## Table of minimum optical phonon frequency, band gap and c-axis lattice thermal conductivity at 300 K for crystals of space group I4_1md

Below are 6 crystals of space group I4_1md. For each one the minimum optical phonon frequency, band gap and c-axis lattice thermal conductivity at 300 K were calculated with r2SCAN, using the unnamed plane-wave code.

```json
[
  {"crystal": "GeSnO4", "min. optical phonon at Γ (cm⁻¹)": 131, "band gap (eV)": 1.9, "c-axis lattice thermal conductivity at 300 K (W/(m K))": 23.9},
  {"crystal": "Al2S3", "min. optical phonon at Γ (cm⁻¹)": 93, "band gap (eV)": 3.7, "c-axis lattice thermal conductivity at 300 K (W/(m K))": 7.6},
  {"crystal": "TiSnO4", "min. optical phonon at Γ (cm⁻¹)": 79, "band gap (eV)": 2.2, "c-axis lattice thermal conductivity at 300 K (W/(m K))": 6.5},
  {"crystal": "Al2Se3", "min. optical phonon at Γ (cm⁻¹)": 54, "band gap (eV)": 3.1, "c-axis lattice thermal conductivity at 300 K (W/(m K))": 3.6},
  {"crystal": "Ga2Se3", "min. optical phonon at Γ (cm⁻¹)": 49, "band gap (eV)": 2.3, "c-axis lattice thermal conductivity at 300 K (W/(m K))": 2.4},
  {"crystal": "In2S3", "min. optical phonon at Γ (cm⁻¹)": 38, "band gap (eV)": 2.3, "c-axis lattice thermal conductivity at 300 K (W/(m K))": 1.9}
]
```

Al2S3 has the largest band gap in the table, 3.7 eV. The smallest band gap belongs to GeSnO4, with 1.9 eV. Sort the crystals by c-axis lattice thermal conductivity at 300 K. The band gap then rises and falls without a clear trend.